## Crystals that contain germanium and their calculated density and band gap

For 8 crystals that contain germanium, we calculated the density and band gap with LDA, using the unnamed plane-wave code. The results are collected in the table below.

```json
[
  {"crystal": "PtGe", "structure": "Pnma", "density (g/cm³)": 14.02, "band gap (eV)": 0.0},
  {"crystal": "LaNi2Ge2", "structure": "I4/mmm", "density (g/cm³)": 8.12, "band gap (eV)": 0.0},
  {"crystal": "ScPdGe", "structure": "P-62m", "density (g/cm³)": 7.65, "band gap (eV)": 0.0},
  {"crystal": "Zr5Ge3", "structure": "P6_3/mcm", "density (g/cm³)": 7.42, "band gap (eV)": 0.0},
  {"crystal": "ZnGeP2", "structure": "chalcopyrite", "density (g/cm³)": 4.33, "band gap (eV)": 1.0},
  {"crystal": "ZnGeP2", "structure": "I-42d", "density (g/cm³)": 4.33, "band gap (eV)": 1.1},
  {"crystal": "GeCN2", "structure": "R-3m", "density (g/cm³)": 3.75, "band gap (eV)": 0.8},
  {"crystal": "Si7Ge", "structure": "P-43m", "density (g/cm³)": 2.80, "band gap (eV)": 0.3}
]
```

A higher density is mostly accompanied by a smaller band gap in this set, though not in every case. ZnGeP2 (I-42d) runs against this trend. Its density is higher than that of Si7Ge (4.33 g/cm³ against 2.80 g/cm³), yet its band gap is larger (1.1 eV against 0.3 eV).

Because LDA usually gives volumes slightly smaller than measured, the densities it gives are usually slightly too high.